### Lattice parameter a and Fermi velocity for crystals of space group P-3m1 that contain aluminium

We calculated the lattice parameter a and Fermi velocity of 6 crystals of space group P-3m1 that contain aluminium with r2SCAN, using GPAW, and the results are listed below.

```
crystal	a (Å)	mean Fermi velocity (×10⁵ m/s)
ZnAl2	2.80	13.352
Al2PN	2.98	10.391
AlBAs2	3.43	9.322
GaAlAs2	3.77	6.946
AlInAs2	3.87	6.146
Al3Co	2.79	5.267
```

Knowing the Fermi velocity of one of these crystals tells you little about its lattice parameter a. The lattice parameter a ranges from 2.79 Å for Al3Co up to 3.87 Å for AlInAs2. The mean lattice parameter a is 3.69 Å for the 3 crystals that contain arsenic and 2.86 Å for all others.